The table lists the maximum atomic spin moment, degree of spin polarisation near the Fermi level and density of states near the Fermi level of 9 crystals of four elements, calculated with LDA in Quantum ESPRESSO. The crystal structures were relaxed beforehand with rev-vdW-DF2. The mean atomic mass is obtained from the formula alone and is not an outcome of the calculations.

| crystal | structure | mean atomic mass (u) | max. spin moment of an atom (μB) | degree of spin polarisation (%) | DOS within 0.2 eV of the Fermi level (states/eV per atom) |
|---|---|---|---|---|---|
| Cr2GePbO6 | P4mm | 48 | 1.586 | 99 | 0.41 |
| VMnBr2N2 | P-6m2 | 49 | 4.096 | 27 | 0.57 |
| VCrSe2S2 | P3m1 | 54 | 0.344 | 11 | 0.49 |
| Ni2SBr2O | Pmm2 | 54 | 0.202 | 8 | 0.55 |
| CrNiBr3Cl3 | R3 | 57 | 2.479 | 59 | 0.79 |
| Ti2VSe4S2 | P3m1 | 59 | 0.626 | 6 | 0.45 |
| Ti2CrSe4S2 | P3m1 | 59 | 2.174 | 46 | 0.45 |
| CrRuBr3Cl3 | R3 | 62 | 2.606 | 86 | 0.79 |
| VReTe2Se2 | P-6m2 | 108 | 0.647 | 15 | 0.73 |

The degree of spin polarisation near the Fermi level ranges from 6 % for Ti2VSe4S2 to 99 % for Cr2GePbO6. In most of the table, where the degree of spin polarisation near the Fermi level is higher, the maximum atomic spin moment is larger as well.

Compare Cr2GePbO6 (degree of spin polarisation near the Fermi level 99 %, maximum atomic spin moment 1.586 μB) with VMnBr2N2 (degree of spin polarisation near the Fermi level 27 %, maximum atomic spin moment 4.096 μB). The degree of spin polarisation near the Fermi level is higher for Cr2GePbO6, but the maximum atomic spin moment is smaller, contrary to the tendency. Of the crystals in the table, 5 contain chromium. Their mean degree of spin polarisation near the Fermi level is 60 %, against 14 % for the remaining crystals.